### Tabulated effective hole mass and minimum direct gap of crystals that contain gallium

For 13 crystals that contain gallium, the effective hole mass and minimum direct gap were calculated with PBEsol+D3(BJ) in SIESTA 5.4.2. The values are collected in the following table. The mean atomic mass requires no calculation, since it is determined by the formula alone.

```
crystal              hole mass (mₑ)  mean atomic mass (u)  minimum direct gap (eV)
Al4GaSb2As3 (I-4m2)           0.190                 64.59                     0.73
Ga3AlN4 (I-42m)               0.475                 36.52                     2.48
AlGa3P4 (I-42m)               0.248                 45.01                     1.52
GaBSbP (R3m)                  0.207                 58.32                     1.36
GaIn3P4 (R3m)                 0.158                 67.26                     0.65
GaInS2 (R3m)                  0.268                 62.17                     0.99
AlGa2As2P (I-4m2)             0.182                 57.87                     1.49
LiGaO2 (P4/mmm)               1.169                 27.17                     1.01
Al4GaAs3P2 (I-4m2)            0.250                 46.44                     1.46
Ga3AlAs4 (I-42m)              0.135                 66.98                     1.03
Ga3InO6 (Cm)                  2.598                 42.00                     1.77
AlGa6Sb2As5 (Cm)              0.075                 75.96                     0.34
AlGaInP3 (Cm)                 0.260                 50.74                     1.63
```

With 2.48 eV, the minimum direct gap of Ga3AlN4 is the largest in the table. That of AlGa6Sb2As5, 0.34 eV, is the smallest. In general, a larger minimum direct gap goes with a lower mean atomic mass, although the trend is not strict.

The comparison of AlGaInP3 with LiGaO2 departs from the trend: the minimum direct gap is 1.63 eV for AlGaInP3 and 1.01 eV for LiGaO2, but the mean atomic mass is 50.74 u and 27.17 u, so AlGaInP3 has the higher value. Averaged over the 3 crystals that contain antimony, the minimum direct gap is 0.81 eV. For the remaining crystals the mean is 1.40 eV. Although the minimum direct gap of LiGaO2 (1.01 eV) is close to that of Ga3AlAs4 (1.03 eV), their mean atomic mass differs clearly: 27.17 u against 66.98 u.